## Properties of films with (001) faces: ionisation energy, band gap and electron affinity

Calculated values of ionisation energy, band gap and electron affinity are given below for 10 films with (001) faces. All calculations were performed with PBE+D3(BJ) in GPAW. Before these calculations, the structures were relaxed with PBEsol.

```
crystal         crystal structure    film  ionisation energy (eV)  band gap (eV)  electron affinity (eV)
LiSbS2(001)                  C2/c   5.5 Å                     4.6          0.709                     3.9
CaBr2(001)                   Pnnm   6.5 Å                     6.0          4.001                     2.0
Na2CdSnS4(001)              I-42m  13.1 Å                     6.2          0.749                     5.4
GaInO3(001)                  C2/m  11.8 Å                     6.5          0.566                     6.0
GeO2(001)                  rutile  11.6 Å                     6.7          0.533                     6.2
GeSnO4(001)                P2_1/c   9.8 Å                     7.5          0.885                     6.6
SiO2(001)                P4_12_12   5.3 Å                     7.6          3.419                     4.2
LiF(001)                rock salt  16.0 Å                     7.6          6.821                     0.8
SiGeO4(001)                P2_1/c   4.7 Å                     8.0          4.344                     3.7
NaPF6(001)                  Fm-3m   7.8 Å                     9.5          7.177                     2.3
```

In general, the electron affinity is smaller where the band gap is larger. Not all crystals follow this pattern. For GeSnO4(001), the band gap is 0.885 eV and thus larger than the 0.709 eV of LiSbS2(001), while the electron affinity of GeSnO4(001) (6.6 eV) is larger than that of LiSbS2(001) (3.9 eV). The band gap ranges from 0.533 eV for GeO2(001) to 7.177 eV for NaPF6(001).